Results for crystals of space group R-3: onset of strong absorption and band gap

For 8 crystals of space group R-3, the onset of strong absorption and band gap were calculated with r2SCAN, using VASP. The results are given in the table below. Unlike the other columns, the mean atomic mass comes from the formula alone, not from the calculations.

```
crystal	mean atomic mass (u)	onset of absorption above 10 per μm (eV)	band gap (eV)
MgSiO3	20	7.899	7.11
TiNiO3	31	2.786	2.14
VCuO3	32	0.904	0.71
VAgO3	41	1.948	1.59
Mn3WO6	44	1.513	1.15
VAuO3	59	1.483	0.69
Ba2BiSbO6	70	3.289	2.30
Ba2TaBiO6	76	3.600	2.90
```

The band gap and the onset of strong absorption mostly move in the same direction. A crystal with a larger band gap usually also has a higher onset of strong absorption. One exception: VCuO3 has a larger band gap than VAuO3 (0.71 eV against 0.69 eV), while the onset of strong absorption of VCuO3 is lower (0.904 eV against 1.483 eV).

The onset of strong absorption ranges from 0.904 eV for VCuO3 to 7.899 eV for MgSiO3. Moving one element down its group does not change the onset of strong absorption in one direction here: VCuO3 0.904 eV, VAgO3 1.948 eV, VAuO3 1.483 eV. Averaged over the 3 crystals that contain vanadium, the onset of strong absorption is 1.445 eV, compared with 3.817 eV for the rest.